Crystals that contain hafnium: calculated maximum zone-centre phonon frequencies without LO shift

The table below collects the calculated maximum zone-centre phonon frequencies without LO shift of 12 crystals that contain hafnium, obtained with SevenNet-l3i5 in SevenNet 0.13.0. Unlike the other columns, the mean atomic mass comes from the formula, not from the calculations.

```
crystal               max. phonon at Γ, no LO shift (cm⁻¹)  mean atomic mass (u)
ZrHfNb2O8 (Pmm2)                                       608                  48.6
Ba3Hf3Al2As2 (P-4m2)                                   267                 115.1
HfMo2CN2 (I4/mmm)                                      862                  68.4
Zr3Hf2O10 (R-3m)                                       608                  52.7
HfTiRu2N2 (Pm)                                         518                  76.1
HfV3O8 (Pm)                                            905                  38.3
HfSiGe2O8 (P3)                                        1093                  40.0
BaSrHfPbO6 (F-43m)                                     751                  70.7
Hf2InCuO6 (P4/mmm)                                     753                  63.1
Ba2HfCrO6 (P4/mmm)                                     525                  60.1
HfTiN (Pmn2_1)                                         476                  80.1
Hf5CN4 (R-3m)                                          582                  96.0
```

At the top of the range in maximum zone-centre phonon frequency without LO shift stands HfSiGe2O8 with 1093 cm⁻¹, while Ba3Hf3Al2As2, with 267 cm⁻¹, sits at the bottom. Broadly, the maximum zone-centre phonon frequency without LO shift and the mean atomic mass move in opposite directions, with some exceptions. An exception appears with HfMo2CN2 and ZrHfNb2O8. Although HfMo2CN2 has the higher maximum zone-centre phonon frequency without LO shift (862 cm⁻¹ against 608 cm⁻¹), its mean atomic mass of 68.4 u is higher than the 48.6 u of ZrHfNb2O8. The 7 crystals that contain oxygen have a mean maximum zone-centre phonon frequency without LO shift of 749 cm⁻¹, the others one of 541 cm⁻¹.